**Properties of single layers: ionisation energy, band gap and electron affinity**

Using SIESTA 5.4.2, the ionisation energy, band gap and electron affinity of 8 single layers were calculated with PBEsol+D3(BJ). The results are tabulated below.

```
crystal       ionisation energy (eV)  band gap (eV)  electron affinity (eV)
MgCdH4O4                        4.16            2.9                     1.3
MgH2O2                          4.52            3.9                     0.6
SiGeSn2Se6S2                    5.82            0.4                     5.5
SnSe2                           5.99            0.8                     5.2
BN                              6.01            4.5                     1.5
Bi2S3                           6.25            1.1                     5.1
LiBiBr2Cl2                      6.73            3.0                     3.7
MgBr2                           7.15            5.2                     1.9
```

In general, the band gap is smaller where the electron affinity is larger. An exception is seen for MgBr2 and MgCdH4O4: MgBr2 has the larger electron affinity of the two (1.9 eV against 1.3 eV), yet its band gap is larger (5.2 eV against 2.9 eV). Of the listed crystals, MgBr2 has the largest band gap, at 5.2 eV, and SiGeSn2Se6S2 the smallest, at 0.4 eV.